For 13 crystals that contain selenium, the table lists band gap, effective electron mass and effective hole mass. These are calculated values, obtained with rSCAN in GPAW. The crystal structures themselves come from an earlier relaxation with r2SCAN+D3(BJ). The mean atomic mass isn't a calculated result, of course: it follows directly from the formula.

\begin{tabular}{lrrrr}
\hline
crystal & band gap (eV) & electron mass (mₑ) & hole mass (mₑ) & mean atomic mass (u) \\
\hline
GaInSeS (R3m) & 1.3 & 0.15 & 0.33 & 74 \\
WMoTe2Se2 (P-6m2) & 0.4 & 0.65 & 0.62 & 115 \\
SeI2 (rutile) & 1.0 & 0.49 & 1.33 & 111 \\
Ga2TeSe (P-6m2) & 0.5 & 0.14 & 0.21 & 87 \\
In2TeSe (R3m) & 0.5 & 0.10 & 0.19 & 109 \\
Ga8Te3Se3S2 (Pm) & 1.1 & 0.19 & 0.33 & 78 \\
Al8Te3Se3S2 (Pm) & 1.3 & 0.57 & 0.34 & 56 \\
Ga3SbTe4Se2 (Pm) & 0.5 & 0.39 & 0.38 & 100 \\
In2TeSe (P6\_3mc) & 0.5 & 0.10 & 0.18 & 109 \\
Ga2TeSe (R3m) & 0.9 & 0.14 & 0.30 & 87 \\
Al2TeSe (P-6m2) & 1.2 & 0.56 & 0.43 & 65 \\
Mo2Se3S (P3m1) & 0.8 & 0.71 & 0.89 & 77 \\
ScAlSe3 (P3m1) & 1.7 & 0.59 & 0.50 & 62 \\
\hline
\end{tabular}

The 3 crystals that contain indium have a mean effective electron mass of 0.12 mₑ, compared with 0.44 mₑ for the rest. The table suggests that the effective hole mass tends to be larger in crystals whose effective electron mass is larger, at least as a rule. ScAlSe3 goes against this: its effective electron mass is larger than that of SeI2 (0.59 mₑ against 0.49 mₑ), yet its effective hole mass is smaller (0.50 mₑ against 1.33 mₑ).